# Electron affinity and ionisation energy of films with (010) faces from calculation

We calculated the electron affinity and ionisation energy of 6 films with (010) faces with RPBE as implemented in SIESTA 5.4.2, and the table that follows reports the values obtained. The crystal structures were taken from an earlier relaxation with PBE.

| crystal | crystal structure | film | electron affinity (eV) | ionisation energy (eV) |
|---|---|---|---|---|
| NbVO5(010) | Cm | 3.7 Å | 4.372 | 6.603 |
| Ge2N2O(010) | Cmc2_1 | 8.8 Å | 4.731 | 6.369 |
| Sc2TiSiO7(010) | Cm | 4.4 Å | 1.885 | 4.949 |
| GaCuTeSe(010) | Cc | 8.3 Å | 3.576 | 4.792 |
| Ba3Cd2As4(010) | C2/m | 9.3 Å | 2.464 | 2.583 |
| YSc2N3(010) | C2/m | 9.9 Å | 1.715 | 2.355 |

The ionisation energy of NbVO5(010), 6.603 eV, is the highest in the set, whereas that of YSc2N3(010), 2.355 eV, is the lowest. On the whole, the ionisation energy is higher where the electron affinity is larger, even if not every pair of crystals follows this pattern.

Not all crystals follow the trend, as Ge2N2O(010) and NbVO5(010) show. The electron affinity is larger for Ge2N2O(010) (4.731 eV versus 4.372 eV), but the ionisation energy of Ge2N2O(010), 6.369 eV, is lower than that of NbVO5(010), 6.603 eV. Averaged over the 3 crystals that contain oxygen, the ionisation energy comes to 5.974 eV, compared with 3.243 eV for the others.